For 13 crystals of space group Fm-3m that contain oxygen, we report the lattice parameter a, density, band gap and effective hole mass as obtained from calculations with PBE, run in CP2K.

| crystal | a (Å) | density (g/cm³) | band gap (eV) | hole mass (mₑ) |
|---|---|---|---|---|
| TiSiPb2O6 | 7.72 | 8.5 | 1.6 | 0.44 |
| Sr2AlSbO6 | 7.90 | 5.7 | 1.5 | 0.97 |
| LiRePb2O6 | 8.03 | 9.0 | 1.4 | 0.47 |
| Sr2GaSbO6 | 8.03 | 5.9 | 0.3 | 1.01 |
| PbAsO3 | 8.06 | 8.4 | 0.3 | 0.91 |
| HfTiPb2O6 | 8.12 | 9.1 | 2.3 | 0.45 |
| TiSnPb2O6 | 8.13 | 8.4 | 2.3 | 0.54 |
| Ca2HfSnO6 | 8.17 | 5.8 | 3.5 | 1.27 |
| BaCaHf2O6 | 8.29 | 7.4 | 3.6 | 1.20 |
| BaSrHf2O6 | 8.32 | 7.8 | 3.6 | 1.18 |
| Sr2YSbO6 | 8.42 | 5.4 | 3.3 | 1.38 |
| Ba2HfPbO6 | 8.56 | 8.0 | 1.7 | 1.28 |
| LaNbPb2O6 | 8.69 | 7.5 | 1.6 | 0.56 |

In general, the effective hole mass runs against the density: where the density is higher, the effective hole mass is usually smaller. An example that runs the other way is Ba2HfPbO6, whose density of 8.0 g/cm³ is higher than the 5.7 g/cm³ of Sr2AlSbO6, while its effective hole mass, 1.28 mₑ, is larger than the 0.97 mₑ found for Sr2AlSbO6. TiSiPb2O6 and PbAsO3 have nearly the same density, 8.5 g/cm³ and 8.4 g/cm³, but clearly different effective hole masses, 0.44 mₑ and 0.91 mₑ.

Band gaps calculated with PBE are usually smaller than measured ones.